# Computed elastic constant C11 and Young's modulus for crystals that contain copper

The elastic constant C11 and Young's modulus reported here for 10 crystals that contain copper are calculated values. They were obtained with SevenNet, using SevenNet-l3i5.

```
crystal     structure  C11 (GPa)  Young's modulus (GPa)
CuCl         wurtzite       64.2                   27.6
Al2Cu3S6           R3       66.4                   46.9
GaCuS2       P6_3/mmc       75.6                   47.5
Cu3AuO2          R-3m      114.2                    8.4
FeCu2MoSb2       P4mm      132.0                   55.4
MgScCu2       Heusler      133.7                   85.1
Al4CoCu2Rh     P4/mmm      159.8                   77.5
Al5Cu3Ru2      P4/mmm      190.9                  114.8
ScAlCu2O4       P-3m1      199.5                  136.4
NaNb2CuO6          R3      200.8                   97.5
```

Of the crystals listed, NaNb2CuO6 has the highest elastic constant C11 (200.8 GPa) and CuCl the lowest elastic constant C11 (64.2 GPa). The elastic constants C11 and Young's moduli in the table are broadly correlated: crystals with a higher elastic constant C11 mostly show a higher Young's modulus. Counter to this tendency, the Young's modulus of Cu3AuO2 (8.4 GPa) is lower than that of Al2Cu3S6 (46.9 GPa), even though the elastic constant C11 of Cu3AuO2 is higher (114.2 GPa vs 66.4 GPa). Averaged over the 3 crystals that contain oxygen, the elastic constant C11 is 171.5 GPa. For the other crystals, the average is 117.5 GPa.